For 9 films that contain sulfur, the band gap and electron affinity were calculated with PBE, using CP2K, and are listed in the table. The structures used here come from an earlier relaxation with PBEsol.

| crystal | crystal structure | film | band gap (eV) | electron affinity (eV) |
|---|---|---|---|---|
| Pb3TeSeS(11-20) | P3m1 | 6.5 Å | 0.5 | 3.93 |
| Al2CS(11-20) | P3m1 | 5.2 Å | 0.8 | 3.72 |
| Cd3Hg3TeSe2S3(10-10) | P31m | 6.4 Å | 1.5 | 4.14 |
| ZnCdHgS3(11-20) | P3m1 | 6.0 Å | 1.6 | 4.20 |
| Mg2SnS3(010) | Immm | 11.0 Å | 1.7 | 2.99 |
| Pb4SeS3(11-20) | R-3m | 4.2 Å | 1.7 | 3.12 |
| KInS2(110) | I-42d | 7.6 Å | 2.1 | 2.87 |
| ZnS(10-10) | wurtzite | 13.1 Å | 2.3 | 3.64 |
| NaYSO(11-20) | P3m1 | 8.5 Å | 2.8 | 2.01 |

The largest electron affinity in the table belongs to ZnCdHgS3(11-20), at 4.20 eV, and the smallest to NaYSO(11-20), at 2.01 eV. As a rule, the band gap is smaller where the electron affinity is larger, though the trend is not strict. The trend does not hold for ZnCdHgS3(11-20) and Pb3TeSeS(11-20). Although ZnCdHgS3(11-20) has a larger electron affinity (4.20 eV versus 3.93 eV), its band gap is larger, at 1.6 eV compared with 0.5 eV. ZnS(10-10) and Mg2SnS3(010) likewise depart from the pattern. The electron affinity is larger for ZnS(10-10) (3.64 eV) than for Mg2SnS3(010) (2.99 eV), whereas the band gap is larger for ZnS(10-10) (2.3 eV) than for Mg2SnS3(010) (1.7 eV).